Density and Young's modulus for a set of crystals that contain scandium

This section reports the density and Young's modulus of 10 crystals that contain scandium. The values were computed at the PET-OMat-S level using UPET. The mean atomic mass requires no calculation of the crystal. It is fixed by the composition.

| crystal | mean atomic mass (u) | density (g/cm³) | Young's modulus (GPa) |
|---|---|---|---|
| ScAlN2 (P-4m2) | 25 | 3.297 | 165.5 |
| Sc2AlFeO6 (R3) | 27 | 4.189 | 224.4 |
| ScN (P6_3/mmc) | 29 | 3.595 | 193.6 |
| YSc2Ga2N5 (R3m) | 39 | 5.632 | 167.2 |
| Sc3Al3In5BN12 (P31m) | 40 | 5.066 | 160.3 |
| Sc5In3N8 (Pmm2) | 43 | 5.848 | 277.3 |
| BaSc2Zr (P-6m2) | 80 | 4.509 | 31.0 |
| ScSb (rock salt) | 83 | 5.410 | 81.7 |
| ScGaAu (P6_3mc) | 104 | 9.239 | 105.1 |
| Sc2Hf2CuAg3 (I4mm) | 104 | 8.933 | 65.1 |

The Young's modulus ranges from 31.0 GPa for BaSc2Zr to 277.3 GPa for Sc5In3N8. A higher Young's modulus usually goes together with a lower mean atomic mass in this table. The tendency does not hold for Sc5In3N8 and ScAlN2: Sc5In3N8 has the higher Young's modulus, 277.3 GPa against 165.5 GPa, but a higher mean atomic mass, 43 u against 25 u. Among the 5 entries that contain nitrogen, the mean Young's modulus is 192.8 GPa. Among the other entries, it is 101.5 GPa.

Whether each of these crystals can actually be made is not shown by such calculations. Some are known only on paper.